## Table of lattice parameter a, density and band gap for crystals of space group Pnma that contain oxygen

The table lists the lattice parameter a, density and band gap of 7 crystals of space group Pnma that contain oxygen, calculated with PBE+D3(BJ) in VASP. The column of mean atomic mass follows from the chemical formula and was not calculated.

| crystal | mean atomic mass (u) | a (Å) | density (g/cm³) | band gap (eV) |
|---|---|---|---|---|
| HgO | 108 | 6.7155 | 10.6 | 1.105 |
| SbOF | 52 | 8.7252 | 5.3 | 3.211 |
| SbBrO | 73 | 7.0389 | 5.7 | 2.238 |
| MnO2 | 29 | 9.0187 | 4.8 | 0.650 |
| AsPO4 | 28 | 8.3426 | 3.7 | 4.616 |
| AlHO2 | 15 | 9.4395 | 3.4 | 5.869 |
| BiClO | 87 | 7.1385 | 7.4 | 3.079 |

With 9.4395 Å, AlHO2 has the largest lattice parameter a of all, while the lattice parameter a of HgO, 6.7155 Å, is the smallest in the table. In most cases, where the density is higher, the lattice parameter a is smaller. Compare SbOF and AsPO4: the first has the higher density, 5.3 g/cm³ against 3.7 g/cm³, but its lattice parameter a is larger, 8.7252 Å against 8.3426 Å.